Point defects in crystals that contain indium: defect formation energy and outward shift of the neighbours

For 8 point defects in crystals that contain indium, the defect formation energy and outward shift of the neighbours were calculated with PET-MAD-S 1.6. The calculations were run in UPET, and the results are collected in the table.

```
crystal      crystal structure                                              defect  defect formation energy (eV)  mean outward shift of neighbours (Å)
In4AsN3                  P-43m                        In vacancy, cell of 31 atoms                          2.34                                -0.791
GaIn2As2P                 P3m1  In-on-As antisite (next to 4 In), cell of 24 atoms                          2.33                                 0.122
Al5In2Sb6As                 Cm   In-on-Sb antisite (site 5 of 6), cell of 28 atoms                          2.18                                -0.028
In7As2P5                  Imm2   As-on-In antisite (site 4 of 4), cell of 28 atoms                          2.16                                -0.034
InMo6As                   Pm-3                        In vacancy, cell of 31 atoms                          1.96                                -0.096
In7Pt3                   Im-3m          In vacancy (7-fold site), cell of 39 atoms                          1.55                                -0.069
AlGa2InSb4                  Cm   Al-on-Ga antisite (site 1 of 2), cell of 32 atoms                         -0.06                                 0.003
Ga3InAs2P2                  Pm  Ga-on-In antisite (next to 4 As), cell of 32 atoms                         -0.28                                -0.136
```

For the In vacancy in In4AsN3, a defect formation energy of 2.34 eV is calculated, which is the highest in the table. The lowest defect formation energy is that of the Ga-on-In antisite in Ga3InAs2P2, -0.28 eV. No clear relation between outward shift of the neighbours and defect formation energy is seen in this table. The 3 crystals that contain gallium have a mean defect formation energy of 0.66 eV, the others one of 2.04 eV. All defects are taken as neutral. Their energies are given for atoms exchanged with the pure elements.